**Calculated formation energy and lattice parameter c of crystals of the NiAs type**

Calculated values of formation energy and lattice parameter c are given for 16 crystals of the NiAs type. All calculations were carried out in VASP at the r2SCAN level.

| crystal | formation energy (eV/atom) | c (Å) |
|---|---|---|
| GeSn | 0.3049 | 6.8393 |
| AuSi | 0.2103 | 5.4713 |
| FeTe | 0.0906 | 5.0979 |
| NaBi | 0.0555 | 5.6483 |
| AuBi | −0.0180 | 5.5973 |
| GeS | −0.0454 | 6.7164 |
| CrSb | −0.1123 | 6.0859 |
| CdAu | −0.1904 | 5.4620 |
| NbPt | −0.2483 | 5.3539 |
| CrP | −0.3916 | 5.9458 |
| CrAs | −0.4006 | 5.9598 |
| AlRu | −0.4156 | 7.8692 |
| KS | −0.4791 | 9.2128 |
| MgAu | −0.4818 | 5.4180 |
| BeS | −0.6545 | 5.2536 |
| TiTe | −0.6889 | 7.1908 |

When the crystals are ordered by lattice parameter c, the values of the formation energy show no clear trend. The highest formation energy in the table is found for GeSn (0.3049 eV/atom), the lowest for TiTe (−0.6889 eV/atom).